The table lists the gap between filled and empty levels and distance to the site's neighbours of 10 point defects in crystals that contain gallium, calculated with HSE06 in the unnamed code.

| crystal | crystal structure | defect | gap between filled and empty levels (eV) | mean distance to neighbours (Å) |
|---|---|---|---|---|
| Ga4CdSb4Se | R3m | I-doped, cell of 40 atoms | 0.0 | 2.99 |
| GaAgSe2 | I-42d | Cl-doped, cell of 32 atoms | 0.0 | 2.80 |
| GaHgSbTe | R3m | 12.5% Se | 0.2 | 2.68 |
| GaSb | zinc blende | Pt-doped, cell of 32 atoms | 0.0 | 2.57 |
| GaCuSe2 | I-42d | 10% Pt | 1.0 | 2.49 |
| AgGaS2 | I-42d | 10% In | 2.1 | 2.46 |
| Ga2S3 | P6_1 | Se-doped, cell of 30 atoms | 2.9 | 2.43 |
| Ga7SbAs3P3 | Imm2 | Fe-doped, cell of 28 atoms | 0.5 | 2.43 |
| Ca2Ga2O5 | Ima2 | S-doped, cell of 36 atoms | 3.4 | 2.26 |
| Ga4GeO8 | C2/m | 6.25% S | 3.1 | 2.24 |

A larger distance to the site's neighbours generally goes with a smaller gap between filled and empty levels. An exception: AgGaS2 with 10% In, with a larger distance to the site's neighbours than Fe-doped Ga7SbAs3P3 (2.46 Å against 2.43 Å), has a gap between filled and empty levels of 2.1 eV, which is larger than the 0.5 eV of Fe-doped Ga7SbAs3P3.

For AgGaS2 with 10% In, the distance to the site's neighbours is 2.46 Å and the gap between filled and empty levels is 2.1 eV. For Fe-doped Ga7SbAs3P3, these are 2.43 Å and 0.5 eV. The distance to the site's neighbours is nearly the same, the gap between filled and empty levels clearly is not. The 4 crystals that contain antimony have a mean gap between filled and empty levels of 0.2 eV. The others have a mean of 2.1 eV.